Computed elastic constant C13 and elastic constant C11 for crystals of three elements

So we have 8 crystals of three elements. For each, the table shows the elastic constant C13 and elastic constant C11, calculated with r2SCAN+D3(BJ). The code was VASP.

```
crystal	structure	C13 (GPa)	C11 (GPa)
SeCO	R3m	1.17	11.3
InGeTe3	P-31m	9.92	78.5
BaTl2O2	R-3m	22.99	68.1
TeCO	R3m	2.51	12.0
SrTl2O2	R-3m	21.49	90.0
AlInTe2	P-6m2	8.33	65.4
Rb2GeF6	P-3m1	19.96	65.3
K2GeF6	P-3m1	21.10	76.9
```

- Which crystal has the highest elastic constant C13? That's BaTl2O2, at 22.99 GPa. The lowest belongs to SeCO, at 1.17 GPa.
- Put the elastic constant C11 next to the elastic constant C13. Mostly, when one goes up, so does the other.
- But look at InGeTe3 and BaTl2O2. InGeTe3 has the higher elastic constant C11, 78.5 GPa against 68.1 GPa. Yet its elastic constant C13 is lower: 9.92 GPa against 22.99 GPa.